Computed with PET-MAD-S 1.6 (UPET): density and mean nearest-neighbour distance for 21 crystals with the Heusler structure that contain silver.

\begin{tabular}{lrr}
\hline
crystal & density (g/cm³) & mean nearest-neighbour distance (Å) \\
\hline
Ba2AgSb & 5.787 & 3.61 \\
LaMgAg2 & 6.677 & 3.13 \\
Lu2TlAg & 11.678 & 3.13 \\
LaInAg2 & 8.349 & 3.12 \\
LiAg2Bi & 8.834 & 2.98 \\
Ag2AuSn & 11.488 & 2.92 \\
ScInAg2 & 8.136 & 2.92 \\
MgScAg2 & 6.207 & 2.91 \\
Mg2CdAg & 5.857 & 2.91 \\
ScCdAg2 & 8.157 & 2.91 \\
LiAg2Sb & 7.573 & 2.91 \\
MgInAg2 & 7.832 & 2.90 \\
LiMg2Ag & 3.746 & 2.87 \\
LiInAg2 & 7.849 & 2.85 \\
ScAlAg2 & 6.760 & 2.84 \\
Mg2AgAu & 8.341 & 2.84 \\
CuAg2Sn & 9.441 & 2.83 \\
LiCdAg2 & 7.962 & 2.83 \\
MgAlAg2 & 6.557 & 2.80 \\
Cu2AgSn & 9.374 & 2.73 \\
Cu2AgRh & 10.407 & 2.60 \\
\hline
\end{tabular}

Ba2AgSb tops the table in mean nearest-neighbour distance with 3.61 Å, while Cu2AgRh sits at the bottom with 2.60 Å. The mean nearest-neighbour distance says little about the density here. Similar mean nearest-neighbour distance does not mean similar density: LiMg2Ag and CuAg2Sn have 2.87 Å and 2.83 Å, but 3.746 g/cm³ and 9.441 g/cm³.